### Crystals that contain hydrogen: calculated volume per atom and density

We consider 7 crystals that contain hydrogen. Their volume per atom and density were calculated at the TPSS level with VASP and are listed in the table. Unlike the other columns, the mean atomic mass is fixed by the formula and was not calculated.

| crystal | volume per atom (Å³) | density (g/cm³) | mean atomic mass (u) |
|---|---|---|---|
| LiH (rock salt) | 7.542 | 0.9 | 3.97 |
| KH (rock salt) | 22.972 | 1.4 | 20.05 |
| RbKH2 (P4/mmm) | 25.342 | 2.1 | 31.65 |
| K2PtH6 (Fm-3m) | 15.431 | 3.3 | 31.04 |
| TiH (P4_2/mmc) | 9.803 | 4.1 | 24.44 |
| CaGaGeH (P3m1) | 17.450 | 4.4 | 45.86 |
| CaGaSnH (P3m1) | 20.253 | 4.7 | 57.38 |

The highest density in the table belongs to CaGaSnH (4.7 g/cm³), and the lowest to LiH (0.9 g/cm³). A higher density is mostly accompanied by a higher mean atomic mass in this set, though not in every case. An example that departs from the trend is TiH. Its density of 4.1 g/cm³ lies above the 2.1 g/cm³ of RbKH2, yet its mean atomic mass is lower: 24.44 u against 31.65 u. Density is the mean atomic mass divided by the volume per atom. Compared with TiH, RbKH2 has the heavier atoms but also the larger volume per atom, 25.342 Å³ against 9.803 Å³. The larger volume is what makes RbKH2 the less dense crystal.